Crystals of space group P4/mbm: formation energies

Listed here are 9 crystals of space group P4/mbm with their formation energies, as calculated with PBE in VASP. Unlike the other columns, the mean atomic mass comes from the formula and not from any calculation.

| crystal | mean atomic mass (u) | formation energy (eV/atom) |
|---|---|---|
| PbTiO3 | 61 | -2.301 |
| Ta2MnB2 | 88 | -0.695 |
| Ti2CrB2 | 34 | -0.660 |
| Y2InNi2 | 82 | -0.514 |
| GaInTeSe | 98 | -0.391 |
| Mo3B2 | 62 | -0.384 |
| PrIn2Ni9 | 75 | -0.201 |
| ScMn2Co5B2 | 47 | -0.188 |
| Dy2ScFe2 | 96 | 0.012 |

Sorting the crystals by formation energy brings no clear order into their mean atomic mass. GaInTeSe and Mo3B2 have nearly the same formation energy, -0.391 eV/atom and -0.384 eV/atom, but clearly different mean atomic masses: 98 u and 62 u.